These 17 crystals that contain zirconium are listed with their formation energy and elastic constant C11, which we calculated with PET-OMat-S in UPET 0.3.1. Mean atomic mass is read off the composition, so it is not a result of the runs.

```
crystal,structure,formation energy (eV/atom),C11 (GPa),mean atomic mass (u)
ZrFe6Si6,P6/mmm,-0.4993,282.5,45.8
ZrTiNb2N4,R3m,-1.3477,390.8,47.6
Zr5SnN8,F-43m,-1.3058,264.9,49.1
ZrZnCu2S4,I-4,-0.8027,90.2,51.5
Zr2NbCN2,I4mm,-1.2751,428.2,52.6
ZrNi6Si3Ge3,P-6m2,-0.4184,223.2,57.3
Zr4HfN5,I4/m,-1.8181,458.9,61.3
Zr10Al7,P-31m,-0.3690,89.3,64.8
Zr2AsN,P4/mmm,-0.9128,273.6,67.8
Zr2Ga6C,Fm-3m,0.1099,87.4,68.1
ZrAg3B2,P6/mmm,0.5598,183.2,72.7
MgZr3,Cu3Au type,0.0224,108.4,74.5
Zr6SiSnB,P-6,-0.5383,184.6,78.3
ZrHf2W3N6,P-6,-1.0813,447.1,90.3
ZrInFeAu,P4mm,-0.2090,132.3,114.7
Zr2Ta3,R-3m,0.1300,164.3,145.1
ZrHgIr4,F-43m,-0.1990,284.4,176.8
```

Elastic constant C11 and formation energy roughly move against each other: where the elastic constant C11 is higher, the formation energy is mostly lower. ZrHgIr4 breaks this: its elastic constant C11 is higher than that of ZrZnCu2S4, 284.4 GPa against 90.2 GPa, yet its formation energy is higher, -0.1990 eV/atom against -0.8027 eV/atom. With elastic constant C11 values of 183.2 GPa and 184.6 GPa, ZrAg3B2 and Zr6SiSnB are close. Their formation energies, 0.5598 eV/atom and -0.5383 eV/atom, are far apart. The mean elastic constant C11 is 377.2 GPa for the 6 crystals that contain nitrogen and 166.3 GPa for all the others.